**Calculated Debye temperature, elastic constant C11 and elastic constant C44 of crystals of three elements**

For 9 crystals of three elements we compute the Debye temperature, elastic constant C11 and elastic constant C44 with r2SCAN, using the unnamed code, and collect the results in the table below. The calculations do not produce the mean atomic mass. We obtain it from the formula.

| crystal | structure | mean atomic mass (u) | elastic Debye temperature (K) | C11 (GPa) | C44 (GPa) |
|---|---|---|---|---|---|
| TiAl10W | P312 | 41.8 | 550.8 | 209 | 89.96 |
| LiIr2Si | Heusler | 104.9 | 450.9 | 480 | 124.42 |
| Ti3AlN4 | R-3m | 28.3 | 981.7 | 549 | 197.49 |
| Lu3PbS4 | Pm-3m | 107.5 | 269.5 | 208 | 24.55 |
| BaClF | P4/nmm | 63.9 | 249.5 | 77 | 21.24 |
| ScAsO4 | I-4 | 30.6 | 191.2 | 27 | 2.22 |
| MgSiN2 | I-42d | 20.1 | 877.3 | 326 | 182.40 |
| TiInN2 | P4/mmm | 47.7 | 596.1 | 423 | 111.99 |
| Cs2SeBr6 | Fm-3m | 91.6 | 126.8 | 18 | 8.32 |

Among these crystals, Ti3AlN4 has the highest Debye temperature, 981.7 K, and Cs2SeBr6 the lowest, 126.8 K. A higher Debye temperature tends to go with a higher elastic constant C44 in this table.

Compare TiAl10W with LiIr2Si. The Debye temperature of TiAl10W is higher (550.8 K against 450.9 K), while its elastic constant C44 is lower (89.96 GPa against 124.42 GPa). For the 3 crystals that contain nitrogen, the Debye temperature averages 818.4 K. The remaining crystals average 306.4 K.